Listed are 9 crystals that contain hafnium together with their formation energy, density and mean nearest-neighbour distance. The values were calculated in VASP 6.6.1 with PBEsol.

```
crystal      structure  formation energy (eV/atom)  density (g/cm³)  mean nearest-neighbour distance (Å)
ZrHfV2N4        P4/mmm                     -1.4708              8.6                               2.1601
HfTi5Cr2N8      I4/mmm                     -1.5937              7.0                               2.0395
Hf5CoSn3      P6_3/mcm                     -0.4734             12.2                               2.7424
Hf8Al3Ge          P422                     -0.3798             11.2                               2.7652
HfTi2MoO8         C222                     -2.8854              5.6                               1.9743
HfTiNbN3          Cmmm                     -1.7071              9.6                               2.1699
Sr4MgHf3O10      I-4m2                     -3.0550              6.0                               2.2832
ZrHfCN              Pm                     -1.5303             10.2                               2.2691
HfTiTa2N4         P2/m                     -1.5430             12.8                               2.1712
```

With -0.3798 eV/atom, Hf8Al3Ge shows the highest formation energy of the set, while Sr4MgHf3O10, with -3.0550 eV/atom, shows the lowest. Taken as a whole, the data suggest that a higher density is usually accompanied by a higher formation energy. The tendency does not hold for HfTiTa2N4 and ZrHfV2N4. With a density of 12.8 g/cm³, HfTiTa2N4 exceeds ZrHfV2N4 (8.6 g/cm³) in this respect, but its formation energy of -1.5430 eV/atom is lower than that of ZrHfV2N4, which is -1.4708 eV/atom.